For 17 phosphorus-doped crystals I calculated the distance to the site's neighbours, change in volume per atom and substitution energy with r2SCAN+rVV10, using the unnamed code. The results are in the table below.

```
crystal	crystal structure	defect	mean distance to neighbours (Å)	change in volume (%)	substitution energy (eV)
Y3BiO3	C2/m	P-doped, cell of 28 atoms	2.67	3.9	4.136
Ba4Zr3O10	I4/mmm	P-doped, cell of 34 atoms	2.66	3.7	6.055
LiNbO3	R-3	P-doped, cell of 40 atoms	2.56	6.8	6.934
TaS2	R3m	P-doped, cell of 24 atoms	2.45	-0.5	2.093
WMoTe2S2	P-6m2	P-doped, −1.6% biaxial strain in the (0001) plane, cell of 24 atoms	2.45	-1.1	1.325
Ga2In2TeSe3	Cm	P-doped, +1% biaxial strain in the (100) plane, cell of 32 atoms	2.43	-1.7	1.511
W2Mo2TeS7	P3m1	P-doped, cell of 36 atoms	2.41	-0.6	1.779
GeS	Pnma	P-doped, cell of 32 atoms	2.39	-1.1	1.641
WMo3Te7Se	P3m1	P-doped, cell of 48 atoms	2.39	-0.8	0.344
MoSeS	P-6m2	P-doped, cell of 24 atoms	2.38	-1.3	1.417
Si2Ge	P3m1	P-doped, cell of 54 atoms	2.36	-0.5	0.365
TiFe4Si3	P4/mmm	P-doped, cell of 32 atoms	2.34	-0.2	1.141
BaAl2O4	P6_322	P-doped, cell of 42 atoms	2.29	5.4	7.341
PbO2	Pa-3	P-doped, cell of 24 atoms	2.22	8.0	2.204
Cu3AsS4	I-42m	P-doped, cell of 32 atoms	2.10	-1.3	-0.608
Cu2O	Pn-3m	P-doped, cell of 48 atoms	1.97	-0.1	1.587
MoO3	P2_1/m	P-doped, cell of 32 atoms	1.62	7.7	4.978
```

- Of all entries, P-doped BaAl2O4 has the highest substitution energy, at 7.341 eV, and P-doped Cu3AsS4 has the lowest, at −0.608 eV.
- On the whole, change in volume per atom rises with substitution energy in this table, with some exceptions.
- One exception is P-doped Ga2In2TeSe3: its substitution energy is higher than that of P-doped WMo3Te7Se (1.511 eV against 0.344 eV), yet its change in volume per atom is smaller (−1.7 % against −0.8 %).
- P-doped GeS and P-doped TiFe4Si3 likewise do not fit. Of the two, P-doped GeS has the higher substitution energy, 1.641 eV as opposed to 1.141 eV, yet I get a change in volume per atom of −1.1 % for P-doped GeS, which is smaller than the −0.2 % of P-doped TiFe4Si3.

Defect energies are for neutral defects, with atoms exchanged with the pure elements.